### Table of shear modulus and Debye temperature for crystals that contain nitrogen

For 7 crystals that contain nitrogen, the table shows the shear modulus and Debye temperature. These were obtained from PET-OMat-S calculations in UPET.

```
crystal               shear modulus (GPa)  elastic Debye temperature (K)
TiMoN2 (Cc)                        156.88                         719.90
Ta3Nb3C4N2 (C2)                    144.63                         541.85
HfCrCN (R3m)                       140.08                         561.37
Sc6Al3GaIn2N12 (P-1)               113.99                         699.39
Y2Ga9InN12 (P1)                     68.08                         485.27
Ca6SiGeN2 (Fm-3m)                   38.47                         437.51
Mg3ZnC4N8 (C2)                      17.62                         393.62
```

Crystals with a higher Debye temperature mostly have a higher shear modulus as well. There are exceptions. Sc6Al3GaIn2N12 and Ta3Nb3C4N2 go against this tendency. The Debye temperature of Sc6Al3GaIn2N12 is higher, 699.39 K against 541.85 K. Yet its shear modulus is lower, 113.99 GPa against 144.63 GPa. The shear modulus ranges from 17.62 GPa for Mg3ZnC4N8 to 156.88 GPa for TiMoN2.